The table below lists the change in volume per atom and distance to the site's neighbours of 10 point defects in crystals that contain tin, as I calculated them with PET-MAD-S 1.6 in UPET.

| crystal | crystal structure | defect | change in volume (%) | mean distance to neighbours (Å) |
|---|---|---|---|---|
| Hf2SnC | P6_3/mmc | Sb-doped, cell of 32 atoms | −0.2 | 3.1928 |
| CuAg2Sn | Pm | 12.5% Au | 1.3 | 2.9250 |
| SiGe3Sn2 | P3m1 | Bi-doped, cell of 36 atoms | 1.0 | 2.7811 |
| ZnCdSn2As4 | I-4 | In-doped, cell of 40 atoms | 1.5 | 2.6544 |
| Na6ZnSn2 | C2/m | 12.5% Sb | 0.0 | 2.5632 |
| Ge3Sn | P-4m2 | 8.33% Al | −0.3 | 2.4756 |
| Si3Ge5Sn2 | Imm2 | Al-doped, cell of 30 atoms | 0.7 | 2.4682 |
| Si2Sn | P-3m1 | B-doped, cell of 24 atoms | −3.5 | 2.2279 |
| SnC | P6_3mc | Sb-doped, cell of 32 atoms | −0.4 | 2.1625 |
| SiSnC | P3m1 | Al-doped, cell of 24 atoms | −2.0 | 2.0871 |

The distance to the site's neighbours of Sb-doped Hf2SnC, 3.1928 Å, is the largest in the table, and that of Al-doped SiSnC, 2.0871 Å, is the smallest. I find that a larger distance to the site's neighbours usually goes with a larger change in volume per atom here. One deviation concerns Sb-doped Hf2SnC and In-doped ZnCdSn2As4: with 3.1928 Å against 2.6544 Å, Sb-doped Hf2SnC has the larger distance to the site's neighbours, yet its change in volume per atom, −0.2 %, is smaller than the 1.5 % of In-doped ZnCdSn2As4.